## Calculated change in volume per atom and distance to the site's neighbours of point defects in crystals that contain sulfur

Calculated values (PBE+D3(BJ), VASP 6.6.1) of the change in volume per atom and distance to the site's neighbours are listed for 15 point defects in crystals that contain sulfur.

| crystal | crystal structure | defect | change in volume (%) | mean distance to neighbours (Å) |
|---|---|---|---|---|
| MoSeS | P3m1 | 25% Sb | 5.668 | 2.721 |
| InS | R3m | Sb-doped, cell of 28 atoms | 2.171 | 2.768 |
| TiMoS4 | P-6m2 | Hf-doped, cell of 24 atoms | 2.035 | 2.485 |
| W2SeS3 | P3m1 | Ta-doped, cell of 24 atoms | 0.572 | 2.492 |
| Pt2Te2SeS | Pm | 12.5% As | 0.222 | 2.553 |
| W3MoSe6S2 | P3m1 | Cl-doped, cell of 36 atoms | 0.026 | 2.500 |
| NbWS4 | P-6m2 | 6.25% P | -0.463 | 2.429 |
| In4TeSeS2 | R3m | Sb-doped, cell of 32 atoms | -0.792 | 2.838 |
| Al4Se3S | P3m1 | Cd-doped, +3% biaxial strain in the (0001) plane, cell of 32 atoms | -0.999 | 2.625 |
| Mo2TeSe2S | P3m1 | 25% V | -1.019 | 2.434 |
| MoS2 | P6_3/mmc | As-doped, +0.75% biaxial strain in the (0001) plane, cell of 24 atoms | -1.204 | 2.527 |
| TaBiS4 | P-6m2 | Sn-doped, cell of 24 atoms | -1.833 | 2.580 |
| Pt2TeSe2S | Pm | 25% As | -1.947 | 2.538 |
| WMo3Se4S4 | P3m1 | 25% P | -1.953 | 2.403 |
| Sn4Se5S3 | Pm | P-doped, cell of 24 atoms | -2.880 | 2.632 |

No clear link between distance to the site's neighbours and change in volume per atom is visible here. The distance to the site's neighbours is largest for Sb-doped In4TeSeS2 (2.838 Å) and smallest for WMo3Se4S4 with 25% P (2.403 Å). Of the crystals, 4 contain tungsten. Their mean distance to the site's neighbours is 2.456 Å, against 2.609 Å for the others.